Densities of states near the Fermi level of crystals that contain gold from calculation

We calculate the densities of states near the Fermi level of 9 crystals that contain gold with PBEsol, using SIESTA 5.4.2, and collect the results in the table below. The crystal structures were relaxed with r2SCAN before these calculations. The column with the mean atomic mass follows from the formula and does not depend on the calculations.

```
crystal    structure  mean atomic mass (u)  DOS within 0.2 eV of the Fermi level (states/eV per atom)
Ag5Au4        I4/mmm                 147.5                                                      0.265
Au3Ge          Fm-3m                 165.9                                                      0.192
Zr4AgAu       P4/mmm                 111.6                                                      0.593
AgAuSn3           C2                 132.2                                                      0.369
Ni3Au3Sn2       R-3m                 125.6                                                      0.485
Zr3Au          Pm-3n                 117.7                                                      1.100
Au3Sn       P6_3/mmc                 177.4                                                      0.267
NiAuSn2        P-3m1                 123.3                                                      0.453
Ag6AuPd       P4/mmm                 118.8                                                      0.228
```

Sort the table by mean atomic mass, and the density of states near the Fermi level mostly decreases along it. Compare AgAuSn3 and Ag6AuPd: the mean atomic mass is 132.2 u for AgAuSn3 and 118.8 u for Ag6AuPd, while the density of states near the Fermi level is 0.369 states/eV per atom and 0.228 states/eV per atom. So AgAuSn3 has the higher mean atomic mass but a higher density of states near the Fermi level. Of all entries, Zr3Au shows the highest density of states near the Fermi level (1.100 states/eV per atom) and Au3Ge the lowest (0.192 states/eV per atom).